## Maximum gap near the Fermi level, change in volume per atom and distance to the site's neighbours of point defects in crystals that contain nitrogen

Here we look at 9 point defects in crystals that contain nitrogen. Their maximum gap near the Fermi level, change in volume per atom and distance to the site's neighbours, given in the table, come from calculations with PBEsol carried out in VASP.

```
crystal     crystal structure                      defect  max. gap near the Fermi level (eV)  change in volume (%)  mean distance to neighbours (Å)
AlIn2N3                 P-3m1                    6.25% Sn                                 0.5                  0.70                            2.259
ScN                  P6_3/mmc  Sn-doped, cell of 32 atoms                                 0.6                  0.22                            2.173
Ge2SiN4                spinel  In-doped, cell of 28 atoms                                 1.0                  3.04                            2.147
ScAlIn2N4                  Pm                     12.5% O                                 0.7                  1.01                            2.137
Sc3In5N8                 Cmm2                      20% Zn                                 0.9                 -3.03                            2.037
Si2Ge3SnN8                R3m  Al-doped, cell of 28 atoms                                 2.0                  1.11                            2.011
Al2Ga3N5                   Cm                       10% O                                 2.1                  1.40                            2.002
Ga3AlN4                    Cm                    8.33% Zn                                 2.2                  0.23                            1.990
NaNO3                    R-3c   P-doped, cell of 30 atoms                                 3.0                  1.87                            1.489
```

Of all the crystals in the table, P-doped NaNO3 has the largest maximum gap near the Fermi level, 3.0 eV, and AlIn2N3 with 6.25% Sn the smallest, 0.5 eV. If we order the crystals by distance to the site's neighbours, the maximum gap near the Fermi level mostly decreases along the list, so a larger distance to the site's neighbours tends to come with a smaller maximum gap near the Fermi level. One exception is In-doped Ge2SiN4 compared with ScAlIn2N4 with 12.5% O. Its distance to the site's neighbours of 2.147 Å exceeds the 2.137 Å of ScAlIn2N4 with 12.5% O, while its maximum gap near the Fermi level of 1.0 eV is larger than the 0.7 eV of ScAlIn2N4 with 12.5% O. Compare Sc3In5N8 with 20% Zn and Al-doped Si2Ge3SnN8. Their distance to the site's neighbours is almost equal (2.037 Å and 2.011 Å), while the maximum gap near the Fermi level is 0.9 eV for the first and 2.0 eV for the second.